**Computed density and mean nearest-neighbour distance for crystals of space group C2/m**

We ran PET-OMAD-S calculations in UPET for 9 crystals of space group C2/m. The table shows the resulting density and mean nearest-neighbour distance. The mean atomic mass was not computed. It is taken from each formula.

```
crystal    density (g/cm³)  mean atomic mass (u)  mean nearest-neighbour distance (Å)
NbAlO4                 4.3                  30.6                                 1.86
Ba2LaNbS6              4.4                  69.9                                 2.61
Ge5Sn2S7               4.8                  58.9                                 2.61
TiMoSi4                5.2                  42.7                                 2.61
Ge5Sn2Se7              6.0                  82.4                                 2.76
RbTaO3                 6.3                  62.9                                 2.09
Ge5Sn2Te7              6.5                 106.7                                 2.97
WMoSi2Ge2              9.5                  80.2                                 2.63
TaW3Si8                9.7                  79.8                                 2.62
```

Where the mean atomic mass is higher, the density is usually higher too. The trend fails for Ba2LaNbS6 and TiMoSi4. Ba2LaNbS6 has the higher mean atomic mass of the two, 69.9 u against 42.7 u. Still, its density is lower, at 4.4 g/cm³ against 5.2 g/cm³.

Why is Ba2LaNbS6 less dense than TiMoSi4 when its atoms are heavier? Its atoms take up more room: 26.293 Å³ per atom against 13.549 Å³. Density is mean atomic mass over volume per atom. Across the table, the density ranges from 4.3 g/cm³ for NbAlO4 to 9.7 g/cm³ for TaW3Si8.